Computed densities of states near the Fermi level across crystals that contain silicon

Using VASP with r2SCAN, we computed the densities of states near the Fermi level for a set of 14 crystals that contain silicon, listed in the table that follows. The geometries used here come from an earlier relaxation with PBE. Mean atomic masses are included for reference. They come from the formulas, not from the calculations.

| crystal | mean atomic mass (u) | DOS within 0.2 eV of the Fermi level (states/eV per atom) |
|---|---|---|
| TiMoSi4 (F222) | 43 | 0.315 |
| Co3PdSi3Ge (R3) | 55 | 0.426 |
| CoNiRuSi6 (I4mm) | 43 | 0.353 |
| Si4SnPbC4 (P3m1) | 49 | 0.157 |
| SiSn (R-3m) | 73 | 0.186 |
| MgAu2SiO4 (P-3m1) | 64 | 0.640 |
| NbSiAs (P4/nmm) | 65 | 0.189 |
| HfCoSi2 (Pmma) | 73 | 0.718 |
| V3Si (Pm-3n) | 45 | 1.423 |
| CeNi2SiGe (I4mm) | 72 | 1.147 |
| VCoNiSi6 (I4mm) | 37 | 0.295 |
| HfTaSi4 (F222) | 79 | 0.214 |
| PdPtSi2 (P2_1/m) | 89 | 0.232 |
| NiSi (P2_13) | 43 | 0.323 |

Across this set, knowing the mean atomic mass of a crystal says little about its density of states near the Fermi level. SiSn and CeNi2SiGe have nearly the same mean atomic mass (73 u and 72 u), but their values of density of states near the Fermi level differ clearly: 0.186 states/eV per atom against 1.147 states/eV per atom.

These results don't show which of the crystals can be made in practice, and a few of them exist only on paper.